## Crystals that contain platinum: Debye temperature, maximum zone-centre phonon frequency without LO shift and Poisson's ratio

The table lists the Debye temperature, maximum zone-centre phonon frequency without LO shift and Poisson's ratio of 18 crystals that contain platinum. All values were calculated with PET-OMat-S in UPET 0.3.1.

```
crystal	structure	elastic Debye temperature (K)	max. phonon at Γ, no LO shift (cm⁻¹)	Poisson's ratio
Ni6PtIrSi8	Pm	428	431.00	0.3198
ZrTiPt2Si2	Pmn2_1	392	404.08	0.2897
ScPtSb	half-Heusler	282	217.19	0.2946
FeNiPdPt	P2/m	385	260.87	0.3170
Co3PtSi4	Pm	463	438.06	0.3035
Cu2PtW	P4/mmm	219	190.21	0.4130
Cu2AgPt	Pmm2	260	219.53	0.3574
YPtBi	half-Heusler	224	153.13	0.2730
Mn2Co5Pt3	P3m1	326	275.54	0.3326
MnFe3Co2Pt2	Pmmm	349	252.41	0.2454
HfPtSi	half-Heusler	314	258.13	0.3165
Ta8Pt	I4/mmm	236	170.17	0.3688
Ag2PtIr	P4/mmm	217	173.52	0.3840
Fe2Ni2Pt	I4mm	395	270.02	0.3032
CoCuPt2	P-6m2	319	238.62	0.3200
Fe3CoNi5Pt3	Pmmm	422	272.42	0.2379
CoNi3Pt4	P4mm	315	236.27	0.3276
CaPtB2O6	R-3	449	1234.47	0.3244
```

The Debye temperature tends to be higher in crystals whose maximum zone-centre phonon frequency without LO shift is higher. ZrTiPt2Si2 and Fe3CoNi5Pt3 go against this tendency. The maximum zone-centre phonon frequency without LO shift of ZrTiPt2Si2 is higher (404.08 cm⁻¹ against 272.42 cm⁻¹), yet its Debye temperature is lower (392 K against 422 K). Crystals that contain silicon (4 of them) have a mean Debye temperature of 399 K, compared with 314 K for the others. Co3PtSi4 has the highest Debye temperature, at 463 K, and Ag2PtIr the lowest, at 217 K.